**Density, volume per atom and formation energy in crystals of three elements, computed values**

For 11 crystals of three elements, density, volume per atom and formation energy were computed using PBEsol in VASP, and the results are collected below. The mean atomic mass is not a calculated result. It follows directly from the formula.

```
crystal,structure,density (g/cm³),volume per atom (Å³),formation energy (eV/atom),mean atomic mass (u)
CdHg3Te4,Cm,7.36,34.54,-0.19,153
In2AuSb3,P-3m1,8.44,25.97,-0.04,132
BaBi2Cl8,C2/m,5.02,25.25,-1.43,76
CdSnS2,R-3m,5.62,21.79,-0.48,74
Cu5AuSn6,C2/m,8.91,19.05,-0.09,102
Ni2PI,P3m1,6.03,18.96,-0.08,69
InAu3O2,Pmma,10.96,18.63,-0.08,123
TiSi3O8,P-4,2.07,17.41,-2.91,22
TiSiGe,Fdd2,5.62,14.63,-0.57,50
Ta8CN7,Pm,12.63,12.80,-0.81,97
GaCu3O3,R32,6.43,11.38,-0.50,44
```

A higher mean atomic mass tends to come with a larger volume per atom in this set. Not every pair fits. InAu3O2 has 123 u for the mean atomic mass and BaBi2Cl8 has 76 u, but the volume per atom of InAu3O2 (18.63 Å³) is smaller than that of BaBi2Cl8 (25.25 Å³).

Compare Ta8CN7 with Ni2PI as well. The mean atomic mass of Ta8CN7 is higher (97 u vs 69 u), while the volume per atom of Ta8CN7 is smaller (12.80 Å³ vs 18.96 Å³). Of all entries, CdHg3Te4 has the largest volume per atom (34.54 Å³) and GaCu3O3 the smallest (11.38 Å³). Averaged over the 3 crystals that contain oxygen, the volume per atom is 15.81 Å³, against 21.62 Å³ for the rest.